For 6 point defects in crystals that contain cadmium, the maximum gap near the Fermi level, change in volume per atom and distance to the site's neighbours below were computed with SG4 using VASP 6.6.1.

| crystal | crystal structure | defect | max. gap near the Fermi level (eV) | change in volume (%) | mean distance to neighbours (Å) |
|---|---|---|---|---|---|
| CdAs2 | I4_122 | Cu-doped, cell of 24 atoms | 0.298 | −3.338 | 2.4356 |
| In2CdO4 | spinel | Ga-doped, cell of 56 atoms | 0.959 | −1.204 | 2.0367 |
| CdCu2SiS4 | Pmn2_1 | Ag-doped, cell of 32 atoms | 1.284 | −0.620 | 2.4897 |
| BeCdGe2P4 | I-4 | Sn-doped, cell of 40 atoms | 0.941 | 1.145 | 2.5115 |
| CdAg2SnSe2S2 | Fmm2 | Br-doped, cell of 32 atoms | 0.249 | 2.214 | 2.8894 |
| CdAg2SnSeS3 | Cm | 16.7% Cl | 0.363 | 3.306 | 2.8126 |

The distance to the site's neighbours mostly rises with the change in volume per atom: a larger change in volume per atom tends to come with a larger distance to the site's neighbours. Ga-doped In2CdO4 goes against this: its change in volume per atom is larger than that of Cu-doped CdAs2 (−1.204 % against −3.338 %), yet its distance to the site's neighbours is smaller (2.0367 Å against 2.4356 Å). The 3 crystals that contain sulfur average 1.633 % in change in volume per atom, the others −1.132 %. At the extremes of change in volume per atom stand CdAg2SnSeS3 with 16.7% Cl with 3.306 % and Cu-doped CdAs2 with −3.338 %.